### Calculated net spin moment per atom and work function for single layers

This update covers 7 single layers, with the net spin moment per atom and work function of each calculated with r2SCAN+rVV10 in VASP. For the geometry, we relied on structures relaxed earlier with r2SCAN.

| crystal | net moment per atom (μB) | work function (eV) |
|---|---|---|
| MnBrO | 1.333 | 6.200 |
| HfVSe2S2 | 0.180 | 5.998 |
| HfVTeSeS2 | 0.196 | 5.623 |
| VWSe4 | 0.159 | 5.619 |
| HfVTe2S2 | 0.212 | 5.406 |
| VSe2 | 0.360 | 5.375 |
| FeH2O2 | 0.800 | 1.342 |

The net spin moment per atom is largest for MnBrO and smallest for VWSe4, with values of 1.333 μB and 0.159 μB. Knowing the work function of a crystal in this table tells us little about its net spin moment per atom. The mean net spin moment per atom is 0.224 μB among the 4 crystals that contain selenium and 0.782 μB among those that don't.